Using GPAW with PW91, I calculated the band gap and effective electron mass of 8 crystals of space group P3m1, and these are the values. Before these calculations, the structures were relaxed with r2SCAN. I list the mean atomic mass for reference. It comes from the formula, not from the calculations. I expect the PW91 band gaps to be somewhat small, since they are usually below measured ones.

| crystal | band gap (eV) | electron mass (mₑ) | mean atomic mass (u) |
|---|---|---|---|
| HfSiC2 | 1.3 | 0.348 | 57.6 |
| ZnSiN2 | 0.8 | 0.237 | 30.4 |
| YInN2 | 1.2 | 0.176 | 57.9 |
| MgZnCd4S6 | 1.4 | 0.160 | 61.0 |
| Al4SbAs3 | 0.6 | 0.138 | 56.8 |
| Zn2SeS | 1.4 | 0.135 | 60.4 |
| Zn2TeSe | 0.5 | 0.085 | 84.3 |
| Cd4Te3Se | 0.3 | 0.050 | 113.9 |

In general, where the effective electron mass is larger, the mean atomic mass tends to be lower. This does not hold for YInN2 and Al4SbAs3. With 0.176 mₑ against 0.138 mₑ, YInN2 has the larger effective electron mass, yet its mean atomic mass is higher: 57.9 u against 56.8 u.

The largest effective electron mass I found is that of HfSiC2 (0.348 mₑ). The smallest effective electron mass is that of Cd4Te3Se (0.050 mₑ). The 3 crystals that contain selenium have a mean effective electron mass of 0.090 mₑ, the others one of 0.212 mₑ.